The following table summarises the density of states near the Fermi level and maximum shift of a host atom obtained so far for 15 point defects in crystals that contain magnesium. Every value comes from a calculation with PBEsol, run in VASP 6.6.1.

```json
[
  {"crystal": "YMg2", "crystal structure": "P6_3/mmc", "defect": "Y-on-Mg antisite (site 1 of 2), cell of 36 atoms", "DOS within 0.4 eV of the Fermi level (states/eV per atom)": 1.12, "max. shift of a host atom (Å)": 0.09},
  {"crystal": "LaMgNi4", "crystal structure": "F-43m", "defect": "La vacancy, cell of 23 atoms", "DOS within 0.4 eV of the Fermi level (states/eV per atom)": 0.97, "max. shift of a host atom (Å)": 0.74},
  {"crystal": "MgAlMo4", "crystal structure": "C2/m", "defect": "Mo-on-Mg antisite, cell of 36 atoms", "DOS within 0.4 eV of the Fermi level (states/eV per atom)": 0.76, "max. shift of a host atom (Å)": 0.14},
  {"crystal": "MgW", "crystal structure": "Cmmm", "defect": "W vacancy, −1.5% biaxial strain in the (001) plane, cell of 35 atoms", "DOS within 0.4 eV of the Fermi level (states/eV per atom)": 0.61, "max. shift of a host atom (Å)": 0.22},
  {"crystal": "Mg2Pb", "crystal structure": "CdI2 type", "defect": "Mg-on-Pb antisite, cell of 27 atoms", "DOS within 0.4 eV of the Fermi level (states/eV per atom)": 0.42, "max. shift of a host atom (Å)": 0.06},
  {"crystal": "MgSiAs2", "crystal structure": "R-3m", "defect": "Mg vacancy, cell of 51 atoms", "DOS within 0.4 eV of the Fermi level (states/eV per atom)": 0.41, "max. shift of a host atom (Å)": 0.09},
  {"crystal": "Mg10InAs", "crystal structure": "Amm2", "defect": "As-on-Mg antisite (site 1 of 7), cell of 36 atoms", "DOS within 0.4 eV of the Fermi level (states/eV per atom)": 0.40, "max. shift of a host atom (Å)": 1.31},
  {"crystal": "Mg", "crystal structure": "hcp", "defect": "Mg interstitial, cell of 37 atoms", "DOS within 0.4 eV of the Fermi level (states/eV per atom)": 0.38, "max. shift of a host atom (Å)": 1.00},
  {"crystal": "Mg3AlPt2", "crystal structure": "Fd-3m", "defect": "Mg vacancy, cell of 23 atoms", "DOS within 0.4 eV of the Fermi level (states/eV per atom)": 0.38, "max. shift of a host atom (Å)": 0.09},
  {"crystal": "Mg6CuSb", "crystal structure": "Amm2", "defect": "Cu vacancy, cell of 31 atoms", "DOS within 0.4 eV of the Fermi level (states/eV per atom)": 0.37, "max. shift of a host atom (Å)": 0.12},
  {"crystal": "Li2Mg3Au", "crystal structure": "P-3m1", "defect": "Mg vacancy (8-fold site), cell of 35 atoms", "DOS within 0.4 eV of the Fermi level (states/eV per atom)": 0.37, "max. shift of a host atom (Å)": 0.54},
  {"crystal": "MgPd", "crystal structure": "CsCl type", "defect": "Pd-on-Mg antisite, cell of 32 atoms", "DOS within 0.4 eV of the Fermi level (states/eV per atom)": 0.37, "max. shift of a host atom (Å)": 0.07},
  {"crystal": "MgAg2", "crystal structure": "Cmcm", "defect": "Ag vacancy, cell of 35 atoms", "DOS within 0.4 eV of the Fermi level (states/eV per atom)": 0.33, "max. shift of a host atom (Å)": 0.16},
  {"crystal": "MgCu4Sn", "crystal structure": "F-43m", "defect": "Cu vacancy, cell of 23 atoms", "DOS within 0.4 eV of the Fermi level (states/eV per atom)": 0.29, "max. shift of a host atom (Å)": 0.05},
  {"crystal": "MgBC", "crystal structure": "P-6m2", "defect": "C-on-B antisite, cell of 36 atoms", "DOS within 0.4 eV of the Fermi level (states/eV per atom)": 0.17, "max. shift of a host atom (Å)": 0.09}
]
```

Of all the entries, the As-on-Mg antisite in Mg10InAs shows the largest maximum shift of a host atom, namely 1.31 Å, and the Cu vacancy in MgCu4Sn the smallest, namely 0.05 Å. No consistent trend links the maximum shift of a host atom to the density of states near the Fermi level across these crystals.